Table of mean nearest-neighbour distance, density and formation energy for crystals of four elements

For each of 13 crystals of four elements, the mean nearest-neighbour distance, density and formation energy were calculated with PBEsol using VASP and are given in the table below.

```
crystal	mean nearest-neighbour distance (Å)	density (g/cm³)	formation energy (eV/atom)
CsK2NaCl4 (Amm2)	2.9950	2.46	-1.8152
Ca3LiRuO6 (R-3c)	2.0682	4.16	-2.3733
Al2BSbAs2 (P3m1)	2.3613	4.28	0.1161
Li2NbSbO6 (P4/mmm)	2.1130	4.50	-2.0301
CrGe2SeS2 (Immm)	2.5856	5.09	-0.2535
Zr2HfTiS8 (R3m)	2.5035	5.17	-1.2785
SrZnNF (P4/nmm)	2.2732	5.51	-1.6123
Ga2CdSnSb4 (Cm)	2.6861	5.67	-0.0318
ZrTiNb2O8 (I4/mmm)	2.1314	6.23	-2.8544
La2GaRuO6 (P4/mmm)	2.0975	7.65	-2.4271
La2Fe3Ru3Si4 (P2/m)	2.4799	7.77	-0.5833
NiRu2SiGe2 (P3m1)	2.4968	9.29	-0.2448
Co2Ni2PdPt3 (Amm2)	2.5952	15.00	-0.0537
```

The density ranges from 2.46 g/cm³ for CsK2NaCl4 to 15.00 g/cm³ for Co2Ni2PdPt3. The formation energy does not follow the density in any clear way here. With a density of 7.65 g/cm³ for La2GaRuO6 and 7.77 g/cm³ for La2Fe3Ru3Si4, the two are almost equal in density. Their formation energy, at -2.4271 eV/atom and -0.5833 eV/atom, is not.